## Computed values of band gap and lattice parameter a for crystals of space group P2_13 that contain selenium

For 10 crystals of space group P2_13 that contain selenium, the band gap and lattice parameter a were calculated with PBE using VASP 6.6.1. The results are collected in the following table.

```
crystal,band gap (eV),a (Å)
PdSnSe,0.000,6.3791
RuTeSe,0.302,6.2350
NiAsSe,0.000,5.8788
Na3PSe3,2.107,8.9606
PtSnSe,0.374,6.3664
Na3BiSe3,1.844,9.0306
Na3AsSe3,2.026,8.9968
Na3SbSe3,2.003,9.0824
PdSeS,0.000,6.1141
NiSnSe,0.000,6.1099
```

The lattice parameter a ranges from 5.8788 Å for NiAsSe to 9.0824 Å for Na3SbSe3. On the whole, the lattice parameter a is larger where the band gap is larger, though the tendency is not strict. The tendency does not hold for RuTeSe and PdSnSe. Although the band gap of RuTeSe is larger (0.302 eV, compared with 0.000 eV), its lattice parameter a of 6.2350 Å is smaller than the 6.3791 Å of PdSnSe.